### Crystals that contain bromine: formation energy, band gap, density and mean nearest-neighbour distance

Below are formation energy, band gap, density and mean nearest-neighbour distance of 18 crystals that contain bromine. All values were calculated with rev-vdW-DF2 using Quantum ESPRESSO.

```
crystal    structure  formation energy (eV/atom)  band gap (eV)  density (g/cm³)  mean nearest-neighbour distance (Å)
SnPbI2Br2         Pm                       −0.96           1.70              5.4                                3.096
PbBr2           R-3m                       −1.13           2.45              5.7                                3.063
SnPb3Br8       P-6m2                       −0.99           2.32              5.0                                3.055
Tl2SbBr        P-6m2                       −0.29           0.00              5.9                                3.025
Ca3SnBr8        P3m1                       −1.99           2.26              3.7                                2.929
BaGeBr4       P4/nmm                       −1.60           2.29              4.6                                2.884
CdPbBr4         P2/m                       −1.10           2.58              5.5                                2.865
PbBrF         P4/nmm                       −1.85           2.52              7.6                                2.773
WSbBr          P-6m2                        0.30           0.00              9.6                                2.749
Ga2BiBr        P-6m2                       −0.21           0.00              5.7                                2.713
GePbPBr       Pmn2_1                       −0.43           0.48              6.3                                2.655
WAsBr          P-6m2                        0.15           0.00              9.4                                2.640
WMoP2Br2       P-6m2                       −0.05           0.00              7.4                                2.552
ZrHfBr8           P2                       −1.68           2.72              4.7                                2.548
HfBr4           P2/c                       −1.67           3.04              5.1                                2.538
CuBr2           C2/m                       −0.51           0.00              5.0                                2.422
Al2PBr         P-6m2                       −0.29           0.00              2.6                                2.420
Cu2PBr         P-6m2                        0.11           0.00              4.8                                2.307
```

- Averaged over the 3 crystals that contain tungsten, the band gap is 0.00 eV. The remaining entries average 1.49 eV.
- A higher formation energy tends to go with a smaller band gap in this set.
- Counterexample: CdPbBr4, formation energy −1.10 eV/atom, band gap 2.58 eV, against Ca3SnBr8, formation energy −1.99 eV/atom, band gap 2.26 eV. The formation energy is higher for CdPbBr4, the band gap larger.